**Table of net spin moments per atom for crystals that contain niobium**

The net spin moments per atom of 9 crystals that contain niobium are tabulated below. I obtained them from calculations with PBE, carried out in Quantum ESPRESSO 7.5. Before these calculations, all structures had been relaxed with PBEsol. Unlike the calculated columns, the mean atomic mass needs nothing beyond the formula.

```
crystal              mean atomic mass (u)  net moment per atom (μB)
NbV3O8 (Cmmm)                          31                      0.33
Sr2NbRuO6 (P4/mbm)                     47                      0.11
NbMoO5 (Amm2)                          38                      0.09
TiNbV2O8 (Cmm2)                        31                      0.25
TiNb2VO8 (C222)                        34                      0.21
NbVO4 (I4_1md)                         35                      0.33
Nb2CrN3 (P-6m2)                        47                      0.22
Hf2Nb2CrN5 (I4/mmm)                    66                      0.22
NbFe6Ge6 (P6/mmm)                      66                      0.66
```

NbFe6Ge6 has the largest net spin moment per atom in the table, at 0.66 μB, and NbMoO5 the smallest net spin moment per atom, at 0.09 μB. Within this table, the net spin moment per atom does not follow the mean atomic mass in either direction. The 6 crystals that contain oxygen have a mean net spin moment per atom of 0.22 μB. For the others the mean is 0.37 μB.